**Calculated density of states near the Fermi level and work function of films with (0001) faces**

Using VASP at the PBEsol level, the density of states near the Fermi level and work function were computed for 8 films with (0001) faces, and the table below reports them.

| crystal | crystal structure | film | DOS within 0.2 eV of the Fermi level (states/eV per atom) | work function (eV) |
|---|---|---|---|---|
| Ta5Ge6As4(0001) | – | 11 Å, As at the surface | 0.32 | 4.374 |
| SnSb2(0001) | – | 11 Å, Sn at the surface | 0.57 | 4.565 |
| Ta5Al4Ge6(0001) | – | 11 Å, Al at the surface | 0.60 | 4.198 |
| Nb3Te4(0001) | P6_3/m | 5.4 Å | 0.62 | 4.505 |
| La2Al3Au3(0001) | – | 9 Å, Au at the surface | 0.64 | 3.601 |
| Ni3S2(0001) | R32 | 11.7 Å | 0.77 | 5.342 |
| CrSn2(0001) | P6_222 | 12.4 Å | 0.78 | 4.185 |
| Ti3Nb2(0001) | – | 12 Å, Nb at the surface | 1.75 | 4.855 |

Within this set of crystals, the work function does not depend on the density of states near the Fermi level in any evident manner. Looking at the work function column, Ni3S2(0001) stands at the top with 5.342 eV, whereas La2Al3Au3(0001), at 3.601 eV, has the smallest work function of the table. The crystals Ni3S2(0001) and CrSn2(0001) have nearly the same density of states near the Fermi level (0.77 states/eV per atom and 0.78 states/eV per atom) but clearly different values of work function, 5.342 eV and 4.185 eV respectively.